The table below lists the lattice parameter c, volume per atom and band gap of 14 crystals of space group R3 that contain oxygen, all of which I calculated with AM05 in VASP.

| crystal | c (Å) | volume per atom (Å³) | band gap (eV) |
|---|---|---|---|
| ScAlGa2O6 | 13.613 | 9.92 | 3.75 |
| AlGa2InO6 | 13.654 | 10.16 | 2.68 |
| HfZn2GeO6 | 13.832 | 10.66 | 2.82 |
| LaAlGa2O6 | 13.778 | 10.81 | 3.07 |
| Sc2AlInO6 | 14.003 | 11.09 | 3.83 |
| Li2VBiO6 | 14.231 | 11.20 | 1.24 |
| Li2HfMoO6 | 14.302 | 11.29 | 3.19 |
| NaNb2CuO6 | 13.968 | 11.38 | 0.93 |
| NaLiNb2O6 | 13.836 | 11.45 | 3.16 |
| TiCd2GeO6 | 14.899 | 11.71 | 2.36 |
| YAlIn2O6 | 14.383 | 12.03 | 2.38 |
| NaNb2AgO6 | 13.795 | 12.04 | 2.03 |
| NaLiVBiO6 | 15.444 | 12.52 | 1.29 |
| Na2VBiO6 | 15.712 | 13.08 | 1.12 |

On the whole, the volume per atom is larger where the lattice parameter c is larger. The tendency does not hold for Li2VBiO6 and NaNb2AgO6: with 14.231 Å the lattice parameter c of Li2VBiO6 is larger than the 13.795 Å of NaNb2AgO6, while the volume per atom of Li2VBiO6, 11.20 Å³, is smaller than that of NaNb2AgO6, 12.04 Å³. I compared the 3 crystals that contain bismuth with the remainder. Their mean lattice parameter c is 15.129 Å, that of the others 14.006 Å.